The surface energy and mean nearest-neighbour distance given here for 7 films with (110) faces are calculated values, obtained with MACE-MPA-0 in MACE.

| crystal | crystal structure | film | surface energy (J/m²) | mean nearest-neighbour distance (Å) |
|---|---|---|---|---|
| ThCl4(110) | I4_1/amd | 11.9 Å | 0.2 | 2.71 |
| EuMg(110) | CsCl type | 11.3 Å | 0.5 | 3.46 |
| InN(110) | rock salt | 9.9 Å | 1.5 | 2.29 |
| RuSi(110) | CsCl type | 6.2 Å | 1.8 | 2.51 |
| YRuBi(110) | half-Heusler | 9.4 Å | 0.7 | 2.75 |
| TiVSi4(110) | F222 | 8.1 Å | 2.3 | 2.45 |
| Sc3In2N5(110) | C2/m | 9.1 Å | 1.9 | 2.13 |

Among the crystals listed, EuMg(110) has the largest mean nearest-neighbour distance, at 3.46 Å, and Sc3In2N5(110) the smallest, at 2.13 Å. As a rule, crystals whose surface energy is higher have a smaller mean nearest-neighbour distance. One departure is seen for EuMg(110), whose surface energy of 0.5 J/m² is higher than the 0.2 J/m² of ThCl4(110), while its mean nearest-neighbour distance of 3.46 Å is larger than the 2.71 Å of ThCl4(110).